The product of resistivity and mean free path and Drude plasma energy of 9 crystals of two elements were calculated with WC in SIESTA and are tabulated below. The crystal structures were relaxed beforehand with PBEsol. The column for mean atomic mass reflects the formula alone, not the calculations.

<table>
<tr><th>crystal</th><th>structure</th><th>mean atomic mass (u)</th><th>resistivity × mean free path (×10⁻¹⁶ Ω m²)</th><th>Drude plasma energy (eV)</th></tr>
<tr><td>CuRu</td><td>WC type</td><td>82</td><td>4.600</td><td>7.34</td></tr>
<tr><td>Cu2Ru</td><td>Immm</td><td>76</td><td>5.850</td><td>6.35</td></tr>
<tr><td>Cu2Rh</td><td>Immm</td><td>77</td><td>7.318</td><td>5.61</td></tr>
<tr><td>Cu2Ag</td><td>Immm</td><td>78</td><td>7.568</td><td>8.76</td></tr>
<tr><td>AlRu</td><td>WC type</td><td>64</td><td>7.848</td><td>7.24</td></tr>
<tr><td>Li2Ag</td><td>P6/mmm</td><td>41</td><td>10.094</td><td>6.65</td></tr>
<tr><td>Li2Pd</td><td>P6/mmm</td><td>40</td><td>12.575</td><td>5.97</td></tr>
<tr><td>Li2Pt</td><td>P6/mmm</td><td>70</td><td>13.148</td><td>5.87</td></tr>
<tr><td>CaSi</td><td>Cmcm</td><td>34</td><td>24.095</td><td>3.05</td></tr>
</table>

The largest product of resistivity and mean free path, 24.095 ×10⁻¹⁶ Ω m², belongs to CaSi, the smallest, 4.600 ×10⁻¹⁶ Ω m², to CuRu. Crystals with a higher mean atomic mass generally have a smaller product of resistivity and mean free path. Cu2Ag departs from this: its mean atomic mass is higher than that of Cu2Ru (78 u against 76 u), yet its product of resistivity and mean free path is larger (7.568 ×10⁻¹⁶ Ω m² against 5.850 ×10⁻¹⁶ Ω m²). Li2Pt and Li2Ag also depart from the tendency: Li2Pt has the higher mean atomic mass (70 u against 41 u), yet its product of resistivity and mean free path is larger (13.148 ×10⁻¹⁶ Ω m² against 10.094 ×10⁻¹⁶ Ω m²). For the 4 crystals that contain copper, the mean product of resistivity and mean free path is 6.334 ×10⁻¹⁶ Ω m², against 13.552 ×10⁻¹⁶ Ω m² for the others.